## Calculated formation energy, elastic constant C44, elastic constant C12 and transverse speed of sound for crystals that contain tin

For each of 10 crystals that contain tin, the table gives the formation energy, elastic constant C44, elastic constant C12 and transverse speed of sound as calculated with MACE-MPA-0 in MACE 0.3.16.

| crystal | structure | formation energy (eV/atom) | C44 (GPa) | C12 (GPa) | transverse speed of sound (km/s) |
|---|---|---|---|---|---|
| Mg2SnO4 | spinel | -2.38 | 92.9 | 119.6 | 3.8 |
| Ba4Sn5PbO15 | P4/mmm | -2.16 | 80.3 | 79.7 | 3.4 |
| KLaSn2O6 | P4/mmm | -2.27 | 72.9 | 74.1 | 3.7 |
| Hf2SnPb3O9 | P3m1 | -2.34 | 54.2 | 93.9 | 2.6 |
| Ge4SnSe5 | R-3m | -0.26 | 48.3 | 31.5 | 2.3 |
| Mg4Si3SnN8 | P3m1 | -0.76 | 43.5 | 111.4 | 3.6 |
| NbSnC2 | P-4m2 | 0.47 | 34.0 | 44.5 | 2.3 |
| Sn6SeS5 | P-3m1 | -0.41 | 33.2 | 37.1 | 2.0 |
| InCuSn2 | P-6m2 | 0.04 | 17.4 | 44.6 | 1.3 |
| Ni3CuSn2 | P-6m2 | -0.07 | 15.2 | 160.2 | 1.7 |

Where the elastic constant C44 is higher, the formation energy is mostly lower. For Ba4Sn5PbO15 and Hf2SnPb3O9 the order is different: Ba4Sn5PbO15 has the higher elastic constant C44 (80.3 GPa versus 54.2 GPa), while its formation energy (-2.16 eV/atom) is higher than that of Hf2SnPb3O9 (-2.34 eV/atom). NbSnC2 has the highest formation energy (0.47 eV/atom), while Mg2SnO4 has the lowest formation energy (-2.38 eV/atom).